The density, Fermi velocity and mean nearest-neighbour distance shown here for 18 crystals of two elements come from PBEsol calculations run in VASP. The mean atomic mass is not a calculated result but follows from the formula.

```
crystal  structure  density (g/cm³)  mean atomic mass (u)  mean Fermi velocity (×10⁵ m/s)  mean nearest-neighbour distance (Å)
CrCo2       I4/mmm             9.17                    57                             2.7                                 2.43
CrNi3        Fm-3m             8.87                    57                             2.0                                 2.40
Cu3Sb        Fm-3m             8.96                    78                             6.6                                 2.66
TaGe        I4_1md            12.03                   127                             2.4                                 2.60
AuBi        P4/mmm            14.68                   203                            11.2                                 3.10
NaIn         Fd-3m             4.69                    69                             7.5                                 3.16
FeCu        P4/mmm             8.80                    60                             3.5                                 2.44
Al3Ru       P4/mmm             5.39                    46                             7.2                                 2.63
Ni2Mo         Immm             9.94                    71                             3.9                                 2.52
AlHg       WC type             9.42                   114                            12.9                                 2.91
In2Pd         Immm             9.65                   112                            11.3                                 2.85
Fe2Ni        P-3m1             8.59                    57                             2.9                                 2.48
FePt3         R-3m            18.63                   160                             4.4                                 2.63
AgW3          R-3m            17.29                   165                             4.8                                 2.66
PtGe2     fluorite            10.48                   113                             7.5                                 2.60
Co2Pt    CdI2 type            14.11                   104                             4.1                                 2.47
YPb2        P6/mmm             9.70                   168                             6.1                                 3.22
VW2           Fmmm            15.63                   140                             6.4                                 2.63
```

In most cases, the crystals whose mean nearest-neighbour distance is larger also have a higher Fermi velocity. AgW3 and PtGe2 go against this tendency. The mean nearest-neighbour distance of AgW3 is larger (2.66 Å against 2.60 Å), but its Fermi velocity is lower (4.8 ×10⁵ m/s against 7.5 ×10⁵ m/s). Similarly, the mean nearest-neighbour distance of YPb2 (3.22 Å) is larger than that of In2Pd (2.85 Å), and yet the Fermi velocity of YPb2, 6.1 ×10⁵ m/s, is lower than the 11.3 ×10⁵ m/s of In2Pd.